Energy above the bulk and minimum direct gap calculated for sheets that contain sulfur

Using GPAW 26.7.0, the energy above the bulk and minimum direct gap were calculated at the PBE+D3(BJ) level for 21 sheets that contain sulfur, and the values are summarised in the following table.

```
crystal                form  energy above the bulk (J/m²)  minimum direct gap (eV)
Al2SeS             3 layers                         0.286                      2.4
BeSnS2             4 layers                         0.462                      2.1
PtS2           single layer                         0.577                      1.9
WMo3Se4S4      single layer                         0.579                      1.6
WMoS4              3 layers                         0.562                      1.6
Ga4SeS3            3 layers                         0.296                      1.5
GeS2               2 layers                         0.321                      1.5
NbS2Cl2            2 layers                         0.291                      1.5
Au2WS4         single layer                         0.359                      1.2
AlGa2In3Se3S3      2 layers                         0.315                      1.2
Pt3SnSe6S2     single layer                         0.507                      1.1
WS3                3 layers                         0.427                      1.0
Ga2In2TeS3         2 layers                         0.267                      1.0
CdSnS2         single layer                         0.351                      0.9
HfSn3Se4S4         2 layers                         0.364                      0.9
PtSiTeSe2S         2 layers                         0.528                      0.8
PtSnSe3S           4 layers                         0.529                      0.6
GaTlSeS        single layer                         0.322                      0.4
Sb2S2O         single layer                         0.644                      0.3
GeSnSe3S           4 layers                         0.385                      0.3
Hf2PS2Cl           2 layers                         0.408                      0.3
```

We find no evident correlation between the minimum direct gap and the energy above the bulk across these crystals.